**Minimum direct gaps of crystals of space group Cmmm**

Calculated values of the minimum direct gaps follow for 15 crystals of space group Cmmm. The method is LDA, and the program is FLEUR. Before these calculations, the structures were relaxed with r2SCAN. The mean atomic mass requires no calculation beyond the formula.

| crystal | mean atomic mass (u) | minimum direct gap (eV) |
|---|---|---|
| Si3GeO8 | 24 | 3.95 |
| Mg5ZnO6 | 24 | 3.88 |
| Sr2Cl2O | 52 | 3.62 |
| Mg3ZnO4 | 25 | 3.45 |
| La4TeSO4 | 78 | 2.31 |
| ScNbO4 | 34 | 2.18 |
| CsAsCl4 | 58 | 2.14 |
| ZrSnO4 | 46 | 2.05 |
| Ba2SrTi3O9 | 43 | 1.87 |
| TiSnO4 | 38 | 1.61 |
| CsAsBr4 | 88 | 1.54 |
| CsScI4 | 114 | 1.54 |
| CsSbI4 | 127 | 1.33 |
| CsAsI4 | 119 | 0.91 |
| YSc2InN4 | 44 | 0.68 |

In the table, Si3GeO8 has the largest minimum direct gap, at 3.95 eV, and YSc2InN4 has the smallest minimum direct gap, at 0.68 eV. The minimum direct gap tends to fall as the mean atomic mass rises. An exception: La4TeSO4, with a higher mean atomic mass than TiSnO4 (78 u against 38 u), has a minimum direct gap of 2.31 eV, which is larger than the 1.61 eV of TiSnO4. The values CsAsCl4 2.14 eV, CsAsBr4 1.54 eV, CsAsI4 0.91 eV show the minimum direct gap falling at every step down the group. Of the crystals in the table, 9 contain oxygen. Their mean minimum direct gap is 2.77 eV, against 1.36 eV for the remaining ones.